### Density of states near the Fermi level and distance to the site's neighbours for a set of point defects in crystals that contain selenium

For each of 9 point defects in crystals that contain selenium, the table lists the density of states near the Fermi level and distance to the site's neighbours. These are computed values, obtained with PBEsol as implemented in Quantum ESPRESSO.

| crystal | crystal structure | defect | DOS within 0.4 eV of the Fermi level (states/eV per atom) | mean distance to neighbours (Å) |
|---|---|---|---|---|
| NbSe2 | – | 4.17% P, sheet | 0.584 | 2.41 |
| PtTeSe | P2_1/m | 25% P | 0.277 | 2.42 |
| NbSeS | – | 8.33% Br, sheet | 0.611 | 2.68 |
| YSe | I4/mmm | P-doped, −2.4% biaxial strain in the (001) plane, cell of 32 atoms | 0.463 | 2.70 |
| HfSnSe4 | – | 25% In, sheet | 0.318 | 2.76 |
| PdSe2 | Pa-3 | I-doped, cell of 24 atoms | 0.546 | 2.79 |
| HfTeSe | – | 14.3% Sb, sheet | 0.214 | 2.82 |
| Cd3Se2S | P-3m1 | Sb-doped, cell of 24 atoms | 0.258 | 2.87 |
| KNi2Se2 | I4/mmm | Na-doped, cell of 25 atoms | 1.027 | 3.57 |

Knowing the density of states near the Fermi level of a crystal in this table tells little about its distance to the site's neighbours. The largest distance to the site's neighbours in the table belongs to Na-doped KNi2Se2, at 3.57 Å. The smallest belongs to NbSe2 with 4.17% P, at 2.41 Å.